I used SIESTA with PBEsol to calculate the outward shift of the neighbours and defect formation energy of 8 point defects in crystals that contain indium. The table collects the results.

| crystal | crystal structure | defect | mean outward shift of neighbours (Å) | defect formation energy (eV) |
|---|---|---|---|---|
| GaIn2As2N | P3m1 | N-on-As antisite (next to 4 In), cell of 24 atoms | −0.32 | 0.2 |
| Zr3AlIn2 | P4/mmm | Al-on-Zr antisite (next to 8 In and 4 Zr), cell of 24 atoms | −0.01 | 0.5 |
| Mg5In | P-62m | Mg vacancy (next to 2 In and 10 Mg), cell of 35 atoms | −0.04 | 0.7 |
| In2Ni3S2 | R-3m | In vacancy (8-fold site), cell of 27 atoms | 0.02 | 1.8 |
| LiInO | P4/mmm | O vacancy, −1.5% biaxial strain in the (001) plane, cell of 23 atoms | 0.15 | 2.0 |
| InBr | Cmcm | Br vacancy, cell of 23 atoms | −0.24 | 3.2 |
| ScInAu2O4 | P-3m1 | O vacancy (next to 1 Au and 3 Sc), cell of 31 atoms | −0.18 | 4.0 |
| In5SbP4 | I-4 | In vacancy (next to 4 P), cell of 29 atoms | −0.26 | 4.1 |

The outward shift of the neighbours ranges from −0.32 Å for the N-on-As antisite in GaIn2As2N to 0.15 Å for the O vacancy in LiInO. There is no clear tendency linking the outward shift of the neighbours with the defect formation energy among these crystals.

The defects carry no charge, and each energy assumes that atoms are exchanged with the pure elements.